### Crystals of space group R-3m that contain selenium with their computed lattice parameter a and band gap

The table below lists the lattice parameter a and band gap of 13 crystals of space group R-3m that contain selenium. All values were calculated with PBE+D3(BJ) in the unnamed plane-wave code.

| crystal | a (Å) | band gap (eV) |
|---|---|---|
| Ga2TeSe2 | 3.780 | 0.00 |
| Al2TeSe2 | 3.747 | 0.00 |
| In2Se3 | 3.977 | 0.00 |
| Sb2Se3 | 4.026 | 0.00 |
| Bi3Se4 | 4.323 | 0.00 |
| Sb2Te2Se | 4.190 | 0.00 |
| Sb2TeSe2 | 4.111 | 0.15 |
| Bi2Se3 | 4.144 | 0.17 |
| Bi4Te3Se3 | 4.271 | 0.21 |
| Bi2TeSe2 | 4.233 | 0.54 |
| NaAsSe2 | 3.882 | 0.78 |
| AlCuSe2 | 3.712 | 0.98 |
| NaBiSe2 | 4.169 | 1.14 |

If you sort the entries by band gap, the lattice parameter a does not follow any clear pattern.